For 7 crystals of space group P4/mmm, we calculated the c-axis product of resistivity and mean free path and bulk modulus with PBEsol, using VASP 6.6.1, and the results are collected in the table below. The column for mean atomic mass is derived from each formula and does not depend on the calculations.

<table>
<tr><th>crystal</th><th>mean atomic mass (u)</th><th>c-axis product of resistivity and mean free path (×10⁻¹⁶ Ω m²)</th><th>bulk modulus (GPa)</th></tr>
<tr><td>TaNbSi4</td><td>64.37</td><td>15.62</td><td>188.5</td></tr>
<tr><td>ZrVSi2</td><td>49.58</td><td>12.39</td><td>126.4</td></tr>
<tr><td>NbAl3Ni2</td><td>48.54</td><td>12.09</td><td>166.4</td></tr>
<tr><td>InBi</td><td>161.90</td><td>11.42</td><td>48.5</td></tr>
<tr><td>InAuSn2</td><td>137.30</td><td>8.71</td><td>69.3</td></tr>
<tr><td>TiTaCN</td><td>63.71</td><td>6.93</td><td>320.8</td></tr>
<tr><td>AlCu</td><td>45.26</td><td>6.53</td><td>123.1</td></tr>
</table>

The data give no clear sign that the bulk modulus depends on the c-axis product of resistivity and mean free path in this set. The values of the c-axis product of resistivity and mean free path span from 6.53 ×10⁻¹⁶ Ω m², found for AlCu, to 15.62 ×10⁻¹⁶ Ω m², found for TaNbSi4.